The band gaps shown here were obtained from G0W0@PBEsol calculations in VASP for 18 crystals of space group Cmmm. The atomic positions and cell shapes came from an earlier relaxation with PBE. The mean atomic mass in the table was not a result of the calculations but followed directly from the formula of each crystal.

| crystal | band gap (eV) | mean atomic mass (u) |
|---|---|---|
| MgZnO2 | 3.709 | 30.42 |
| ZrGeO4 | 2.928 | 37.98 |
| ScTaO4 | 4.062 | 48.32 |
| Si3GeO8 | 6.224 | 23.74 |
| TiSiO4 | 2.892 | 23.32 |
| NbAlO4 | 2.994 | 30.65 |
| YTaO4 | 4.266 | 55.64 |
| GeSnO4 | 2.125 | 42.56 |
| HfGeO4 | 3.196 | 52.52 |
| TiGeO4 | 2.809 | 30.75 |
| HfSiO4 | 3.682 | 45.10 |
| TaAlO4 | 3.557 | 45.32 |
| ZrHfO4 | 5.246 | 55.62 |
| HfSnO4 | 3.727 | 60.20 |
| SnSiO4 | 3.720 | 35.13 |
| ZrSiO4 | 3.220 | 30.55 |
| Si3CO8 | 3.966 | 18.69 |
| Mg3HgO4 | 1.764 | 42.19 |

Across the table, the band gap did not follow the mean atomic mass in any clear way. At the top end, the band gap of Si3GeO8 was 6.224 eV. At the bottom end was Mg3HgO4, with a band gap of 1.764 eV. The series TiSiO4 2.892 eV, ZrSiO4 3.220 eV, HfSiO4 3.682 eV replaced one element by the member below it in the same group, and each replacement raised the band gap. With a mean atomic mass of 23.74 u, Si3GeO8 was almost level with TiSiO4, which had 23.32 u. The band gap of the two, however, was 6.224 eV and 2.892 eV, a clear difference.